For this numerical experiment the density of states near the Fermi level and work function of 7 films with (100) faces were calculated with RPBE, using VASP, and the results are collected in the following table. The geometries entering the calculations had been obtained earlier by relaxation with PBE.

```
crystal,crystal structure,film,DOS within 0.2 eV of the Fermi level (states/eV per atom),work function (eV)
Zr4CoAu(100),I422,13.3 Å,1.3,3.0
Ti2AlAs(100),Imm2,6.9 Å,1.0,3.2
Ti2N(100),rutile,12.4 Å,0.9,3.2
HfNi2Si2(100),I4/mmm,5.6 Å,0.8,4.5
TaCo3Ir3Si3Ge2(100),–,"14 Å, Ta at the surface",0.5,3.9
NaAlGe(100),P4/nmm,10.5 Å,0.2,3.4
Pt2SiGe(100),Pmma,9.9 Å,0.2,4.6
```

The work function and the density of states near the Fermi level broadly move in opposite directions, so that crystals whose work function is larger usually have a lower density of states near the Fermi level. An exception to the trend appears when HfNi2Si2(100) is compared with NaAlGe(100). The work function of HfNi2Si2(100), 4.5 eV, is larger than that of NaAlGe(100), 3.4 eV, and still its density of states near the Fermi level is higher, 0.8 states/eV per atom against 0.2 states/eV per atom.